Below are 9 crystals of space group P-4m2. For each, minimum direct gap, density and volume per atom were calculated with PBE+D3(BJ), using Quantum ESPRESSO.

```
crystal   minimum direct gap (eV)  density (g/cm³)  volume per atom (Å³)
HgIF                          0.6              7.2                26.725
Bi2SCl2O                      1.6              6.9                21.610
CuAgCl2                       0.8              5.2                19.371
MgCdTe2                       1.5              4.8                33.839
Ga2AsP                        1.1              4.7                21.461
MgHgCl4                       2.4              3.7                27.075
AlInP2                        1.8              3.7                22.735
CdCl2                         2.9              3.5                28.699
Mg2SeS                        2.9              2.8                23.974
```

Sorted by minimum direct gap, the crystals show a mostly falling density. A crystal with a larger minimum direct gap usually has a lower density. Bi2SCl2O and Ga2AsP break the trend. The minimum direct gap is larger for Bi2SCl2O (1.6 eV) than for Ga2AsP (1.1 eV). The density is higher for Bi2SCl2O (6.9 g/cm³) than for Ga2AsP (4.7 g/cm³). Of the crystals in the table, 3 contain magnesium. Mean density of this group: 3.8 g/cm³. Mean density of the others: 5.2 g/cm³.